## Table: change in volume per atom, substitution energy and distance to the site's neighbours for point defects in crystals that contain zinc

For 9 point defects in crystals that contain zinc we calculated the change in volume per atom, substitution energy and distance to the site's neighbours with PET-OMAD-S in UPET 0.3.1, and the results are in the table below.

| crystal | crystal structure | defect | change in volume (%) | substitution energy (eV) | mean distance to neighbours (Å) |
|---|---|---|---|---|---|
| Mg2Zn5O7 | R3m | Al-doped, cell of 42 atoms | -0.2 | -0.4 | 1.8121 |
| Zn2CdO3 | P3m1 | In-doped, cell of 24 atoms | 0.4 | -0.8 | 2.0884 |
| MgZn2CdS4 | P3m1 | Al-doped, cell of 32 atoms | -1.3 | -0.6 | 2.2847 |
| MgZn2S3 | P3m1 | Ga-doped, +1% biaxial strain in the (0001) plane, cell of 24 atoms | 0.7 | 1.1 | 2.3300 |
| SrZnPdSi2 | I-4m2 | Cu-doped, cell of 25 atoms | -0.7 | 0.0 | 2.4157 |
| ZnSnAs2 | I-42d | Ag-doped, cell of 32 atoms | 0.7 | 1.1 | 2.5116 |
| Zn3Al2Pt3 | Pm | Sn-doped, cell of 32 atoms | 1.9 | 1.6 | 2.8224 |
| MgZn2 | P6_3/mmc | In-doped, cell of 36 atoms | 0.8 | 0.6 | 3.0725 |
| LaZn | CsCl type | Al-doped, cell of 32 atoms | 0.3 | -0.1 | 3.1989 |

Sn-doped Zn3Al2Pt3 comes out with the highest substitution energy, at 1.6 eV, while In-doped Zn2CdO3 has the lowest substitution energy, at -0.8 eV. On the whole, the substitution energy and the change in volume per atom go up together: a higher substitution energy tends to come with a larger change in volume per atom. The trend breaks for Cu-doped SrZnPdSi2 and In-doped Zn2CdO3. Cu-doped SrZnPdSi2 has a substitution energy of 0.0 eV and In-doped Zn2CdO3 one of -0.8 eV, yet the change in volume per atom is -0.7 % for Cu-doped SrZnPdSi2 and 0.4 % for In-doped Zn2CdO3, so smaller for Cu-doped SrZnPdSi2. The defect energies refer to neutral defects, with atoms taken from or given to the pure elements.